## Properties of crystals that contain tungsten: volume per atom, minimum direct gap and density

The table lists the volume per atom, minimum direct gap and density of 13 crystals that contain tungsten, as calculated with r2SCAN+D3(BJ) in VASP. No calculation is involved in the mean atomic mass, which is fixed by the formula. Some of these crystals exist only on paper, and whether all of them can be made is not shown by calculations of this kind.

```
crystal     structure  volume per atom (Å³)  minimum direct gap (eV)  density (g/cm³)  mean atomic mass (u)
W2Te2SeS         P3m1                  22.2                      1.2            9.156                   122
W4Se7S             Cm                  20.3                      1.6            9.010                   110
W2Se3S           P3m1                  19.9                      1.3            8.874                   106
W2Se3S          P-6m2                  19.9                      0.8            8.873                   106
W2Se3S           C2/m                  19.9                      1.5            8.853                   106
WSe3          P-42_1m                  35.5                      0.9            4.919                   105
WSe3           P4/ncc                  28.6                      0.6            6.114                   105
W2Mo2TeSe7         Pm                  21.2                      1.2            8.112                   103
WSeS             C2/m                  19.3                      1.6            8.440                    98
W2SeS3         Pmn2_1                  18.6                      1.6            8.069                    90
W3MoSeS7           Pm                  18.3                      1.7            7.197                    79
W2MoSeS5           Cm                  18.4                      1.6            7.054                    78
WS3            P4/ncc                  23.9                      1.1            4.860                    70
```

In general, the density is higher where the mean atomic mass is higher. Not all crystals follow this pattern. For WSe3 (P-42_1m), the mean atomic mass is 105 u and thus higher than the 90 u of W2SeS3, while the density of WSe3 (P-42_1m) (4.919 g/cm³) is lower than that of W2SeS3 (8.069 g/cm³). Density is mean atomic mass divided by volume per atom. For WSe3 (P-42_1m), the volume per atom is 35.5 Å³, against 18.6 Å³ for W2SeS3, and this difference outweighs the heavier atoms of WSe3 (P-42_1m). WSe3 (P-42_1m) is therefore the less dense. Against the tendency as well, a density of 6.114 g/cm³ is computed for WSe3 (P4/ncc), which is lower than the 8.440 g/cm³ of WSeS, although the mean atomic mass of WSe3 (P4/ncc) (105 u) is higher than that of WSeS (98 u). A volume per atom of 28.6 Å³ is found for WSe3 (P4/ncc), against 19.3 Å³ for WSeS. Because density is mean atomic mass over volume per atom, this larger volume makes WSe3 (P4/ncc) the less dense of the two, even with its heavier atoms.